## How crystals that contain germanium compare in formation energy, band gap on the k-point mesh and net spin moment per atom

Calculations with PBE+U in VASP supply the formation energy, band gap on the k-point mesh and net spin moment per atom of 7 crystals that contain germanium, which the following table sets side by side. Gaps under 0.1 eV are given as zero.

```
crystal	formation energy (eV/atom)	gap on the k-point mesh (eV)	net moment per atom (μB)
Gd2Ge6Sn (C2/m)	-0.28	0.0	0.0
CaEuZn3Ge6 (Cmcm)	-0.30	0.0	0.0
V2Be2GeO7 (P-42_1m)	-2.49	2.4	0.0
Fe3GeO5 (Pmn2_1)	-1.71	1.4	0.0
MnCdGeO5 (C2/c)	-1.82	0.7	0.4
CaCo2Ge2O8 (Cc)	-1.99	1.6	0.6
CsGdGeSe4 (P2_12_12_1)	-1.43	1.6	1.0
```

The formation energy ranges from −2.49 eV/atom for V2Be2GeO7 up to −0.28 eV/atom for Gd2Ge6Sn. Crystals with a higher formation energy mostly have a smaller band gap on the k-point mesh. The trend does not hold for CsGdGeSe4 and MnCdGeO5. The formation energy of CsGdGeSe4 (−1.43 eV/atom) exceeds that of MnCdGeO5 (−1.82 eV/atom), while the band gap on the k-point mesh of CsGdGeSe4 (1.6 eV) is larger than the 0.7 eV of MnCdGeO5.